### Computed distance to the site's neighbours and change in volume per atom in a set of aluminium-doped crystals

This table holds calculated distance to the site's neighbours and change in volume per atom for 16 aluminium-doped crystals. The method was rVV10, and the unnamed program.

| crystal | crystal structure | defect | mean distance to neighbours (Å) | change in volume (%) |
|---|---|---|---|---|
| In3Te4 | R-3m | Al-doped, cell of 28 atoms | 2.9284 | -1.1 |
| GeSb2Se4 | R3m | Al-doped, cell of 28 atoms | 2.4029 | 1.2 |
| HgSnTeSe | Pm | Al-doped, −1.6% biaxial strain in the (100) plane, cell of 32 atoms | 2.8879 | -0.7 |
| TiTe2 | CdI2 type | Al-doped, cell of 27 atoms | 2.8122 | 1.0 |
| MgSiTe3 | R3m | Al-doped, cell of 35 atoms | 2.8399 | 0.2 |
| GaSe | P6_3/mmc | Al-doped, cell of 32 atoms | 2.5154 | -0.2 |
| Pb2Bi2Te5 | P-3m1 | Al-doped, cell of 36 atoms | 2.6543 | -0.3 |
| Sc2Ge2Te5 | P-3m1 | Al-doped, cell of 36 atoms | 2.9772 | -0.5 |
| MoS2 | P6_3/mmc | Al-doped, cell of 24 atoms | 2.4317 | 0.9 |
| CdSn5S6 | Pm | Al-doped, cell of 24 atoms | 2.3131 | -1.5 |
| Sb2AsS2 | C2/m | Al-doped, cell of 30 atoms | 2.6064 | -0.3 |
| AuGe2SbTe5 | P3m1 | Al-doped, cell of 36 atoms | 2.9040 | 0.1 |
| PbO | Pbcm | Al-doped, cell of 32 atoms | 1.8165 | -2.0 |
| Ge2Sb2Te5 | P-3m1 | Al-doped, cell of 36 atoms | 2.9689 | -0.7 |
| HgO | Pnma | Al-doped, cell of 32 atoms | 1.8056 | -2.6 |
| GeS2 | Ibam | Al-doped, −2.4% biaxial strain in the (001) plane, cell of 36 atoms | 2.2841 | 0.2 |

Of all entries, Al-doped GeSb2Se4 has the largest change in volume per atom (1.2 %) and Al-doped HgO the smallest (-2.6 %). Within this set, the distance to the site's neighbours gives no clear indication of the change in volume per atom. The distance to the site's neighbours of Al-doped CdSn5S6 is 2.3131 Å and that of Al-doped GeS2 is 2.2841 Å, almost equal. Their change in volume per atom, however, differs clearly: -1.5 % against 0.2 %.